**Calculated work function and density of states near the Fermi level of films that contain molybdenum**

For 8 films that contain molybdenum, the work function and density of states near the Fermi level were calculated with PBE. The calculations were run in SIESTA, and the results are collected in the table below. Before these calculations, all structures were relaxed with LDA.

\begin{tabular}{lrrrr}
\hline
crystal & crystal structure & film & work function (eV) & DOS within 0.2 eV of the Fermi level (states/eV per atom) \\
\hline
NbMo5(010) & Cmmm & 13.3 Å & 4.202 & 0.69 \\
TiTaNbMo3(010) & Cmm2 & 9.1 Å & 4.208 & 1.01 \\
TiTaWMo(010) & Cmm2 & 9.1 Å & 4.320 & 1.13 \\
Nb2W2Mo(100) & C2/m & 12.9 Å & 3.104 & 0.61 \\
WMoN2(11-20) & P3m1 & 4.3 Å & 3.361 & 0.47 \\
Ti3Mo2Si5(010) & – & 10 Å, Mo at the surface & 4.017 & 0.88 \\
Nb2W3Mo2(100) & C2/m & 14.8 Å & 3.365 & 0.69 \\
TiMoN2(10-10) & P-3m1 & 4.9 Å & 3.927 & 0.51 \\
\hline
\end{tabular}

The density of states near the Fermi level and the work function tend to increase together. The tendency does not hold for Nb2W2Mo(100) and WMoN2(11-20): Nb2W2Mo(100) has the higher density of states near the Fermi level, 0.61 states/eV per atom against 0.47 states/eV per atom, but a smaller work function, 3.104 eV against 3.361 eV. The work function ranges from 3.104 eV for Nb2W2Mo(100) to 4.320 eV for TiTaWMo(010). A mean work function of 4.118 eV is found for the 4 crystals that contain titanium. The rest of the table gives a mean of 3.508 eV.